### Computed values of band gap, density and lattice parameter a: crystals of space group I-4m2 that contain tellurium

The table lists band gap, density and lattice parameter a for 7 crystals of space group I-4m2 that contain tellurium, calculated with rev-vdW-DF2 in CP2K.

```
crystal	band gap (eV)	density (g/cm³)	a (Å)
GeSb2Te4	0.00	5.9	6.1619
SnBi2Te4	0.00	6.8	6.3744
CdHg4Te5	0.00	7.0	4.7282
Sc2GeTe4	0.16	5.5	5.9056
GeBi2Te4	0.00	6.9	6.2785
ZnCd2Te3	0.60	5.5	4.5674
ZnPb2Te3	0.29	5.8	4.6606
```

The largest lattice parameter a in the table belongs to SnBi2Te4 (6.3744 Å), the smallest lattice parameter a to ZnCd2Te3 (4.5674 Å). A larger lattice parameter a mostly goes with a smaller band gap in this set. Against the trend, Sc2GeTe4, although its lattice parameter a (5.9056 Å) is larger than that of CdHg4Te5 (4.7282 Å), has a band gap of 0.16 eV, which is larger than the 0.00 eV of CdHg4Te5. CdHg4Te5 and ZnPb2Te3 have nearly the same lattice parameter a (4.7282 Å and 4.6606 Å), but their band gap differs clearly: 0.00 eV and 0.29 eV. Among the 3 crystals that contain germanium, the lattice parameter a averages 6.1153 Å. The other crystals average 5.0827 Å.